**Calculated minimum optical phonon frequency and volume per atom of crystals of space group I4/mmm**

For 9 crystals of space group I4/mmm, the table gives the minimum optical phonon frequency and volume per atom, all calculated in VASP 6.6.1 at the PBE level.

<table>
<tr><th>crystal</th><th>min. optical phonon at Γ (cm⁻¹)</th><th>volume per atom (Å³)</th></tr>
<tr><td>PtBi2</td><td>32.02</td><td>25.720</td></tr>
<tr><td>GdPd2P2</td><td>61.89</td><td>16.873</td></tr>
<tr><td>TaW6</td><td>78.66</td><td>16.411</td></tr>
<tr><td>LuNi2Ge2</td><td>69.12</td><td>15.857</td></tr>
<tr><td>ScCu2</td><td>150.04</td><td>15.320</td></tr>
<tr><td>Ni2RuSi6</td><td>114.62</td><td>13.969</td></tr>
<tr><td>Sc2InN3</td><td>130.06</td><td>12.071</td></tr>
<tr><td>FeCo4</td><td>111.61</td><td>11.064</td></tr>
<tr><td>Zn2SiO4</td><td>-177.05</td><td>9.555</td></tr>
</table>

The volume per atom ranges from 9.555 Å³ for Zn2SiO4 up to 25.720 Å³ for PtBi2. Knowing the minimum optical phonon frequency of a crystal here doesn't tell you much about its volume per atom.

Some frequencies below are listed as negative. These are imaginary frequencies, and they mean the structure isn't stable as given here.